# The band gaps of crystals that contain sulfur

Using HSE06@PBE in GPAW, I worked out the band gaps for 10 crystals that contain sulfur, and these calculated values make up the table below. Prior to the calculations reported here, each structure was relaxed with PBEsol. The column for mean atomic mass follows from the formula alone and did not need any calculation.

```
crystal,band gap (eV),mean atomic mass (u)
La2SO6 (C2/c),7.646,45.1
MgZn2S3 (I-4m2),3.652,41.9
Al2CdS4 (spinel),3.511,42.1
Y2S3 (Pbcn),3.078,54.8
In2CdS4 (spinel),2.216,67.2
Sn4SeS7 (R3m),1.676,64.9
RuSbS (P2_1/c),1.593,85.0
Zn3CdSO3 (Pm),1.476,48.6
RuS2 (Pa-3),1.453,55.1
Cd2TeS (Cm),1.266,96.1
```

On the whole, crystals with a larger band gap have a lower mean atomic mass, although the pattern is not perfect. In2CdS4 goes against this. Its band gap is larger than that of Zn3CdSO3 (2.216 eV against 1.476 eV), yet its mean atomic mass is higher (67.2 u against 48.6 u). The band gap is largest for La2SO6, at 7.646 eV, and smallest for Cd2TeS, at 1.266 eV.